# Crystals that contain zirconium: density, minimum direct gap and volume per atom

Below are calculated density, minimum direct gap and volume per atom for 9 crystals that contain zirconium. Method: rev-vdW-DF2, program: VASP 6.6.1.

<table>
<tr><th>crystal</th><th>density (g/cm³)</th><th>minimum direct gap (eV)</th><th>volume per atom (Å³)</th></tr>
<tr><td>MgZrO3 (P4mm)</td><td>3.836</td><td>2.6</td><td>14.16</td></tr>
<tr><td>ZrNCl (R-3m)</td><td>4.495</td><td>2.1</td><td>17.33</td></tr>
<tr><td>ZrPtS4 (P-3m1)</td><td>5.617</td><td>1.0</td><td>20.42</td></tr>
<tr><td>ZrTiS4 (P3m1)</td><td>3.525</td><td>0.4</td><td>20.99</td></tr>
<tr><td>ZrS2 (P6_3mc)</td><td>3.785</td><td>1.5</td><td>22.72</td></tr>
<tr><td>ZrSn2SeS5 (P3m1)</td><td>4.488</td><td>1.1</td><td>23.35</td></tr>
<tr><td>ZrHfSn2Se4S4 (P3m1)</td><td>5.369</td><td>0.9</td><td>24.52</td></tr>
<tr><td>ZrSn2Se3S3 (Cm)</td><td>4.922</td><td>0.5</td><td>24.80</td></tr>
<tr><td>ZrHfSe4 (P2/c)</td><td>6.484</td><td>0.5</td><td>24.99</td></tr>
</table>

The volume per atom runs from 14.16 Å³ for MgZrO3 up to 24.99 Å³ for ZrHfSe4. There is a rough inverse trend. A larger volume per atom usually comes with a smaller minimum direct gap. Compare ZrHfSn2Se4S4 and ZrTiS4: ZrHfSn2Se4S4 has a volume per atom of 24.52 Å³ and ZrTiS4 one of 20.99 Å³, so ZrHfSn2Se4S4 has the larger volume per atom. Its minimum direct gap is larger, though: 0.9 eV for ZrHfSn2Se4S4, 0.4 eV for ZrTiS4.